## Computed band gaps for a set of crystals that contain strontium

Listed below are 13 crystals that contain strontium with their band gaps, as obtained from HSE06@PBE calculations in GPAW. Relaxed structures from r2SCAN served as input for the calculations reported here. Unlike the other columns, the mean atomic mass is determined by the composition alone and does not come from the calculations.

| crystal | structure | band gap (eV) | mean atomic mass (u) |
|---|---|---|---|
| Sr4P2O | I4/mmm | 2.045 | 61 |
| SrAgHS | P4/nmm | 2.358 | 57 |
| Sr2HgB2O6 | R-3m | 3.134 | 45 |
| BaSrO4 | Pmmn | 4.164 | 48 |
| Sr2HfPbO6 | Fm-3m | 4.305 | 66 |
| Sr2MgWO6 | Fm-3m | 4.660 | 48 |
| Sr2Br2O | Cmmm | 4.712 | 70 |
| SrC2S2N2 | C2/c | 5.011 | 29 |
| BaSrZr2O6 | Pmma | 5.267 | 50 |
| SrHfO3 | cubic perovskite | 5.549 | 63 |
| SrHfAl2O6 | R32 | 5.617 | 42 |
| Sr2TaInO6 | C2/m | 5.893 | 57 |
| CsSrCl3 | cubic perovskite | 6.332 | 65 |

In this table, the mean atomic mass does not follow the band gap in any clear way. Sr2MgWO6 and Sr2Br2O have nearly the same band gap (4.660 eV and 4.712 eV), but clearly different values of the mean atomic mass (48 u and 70 u).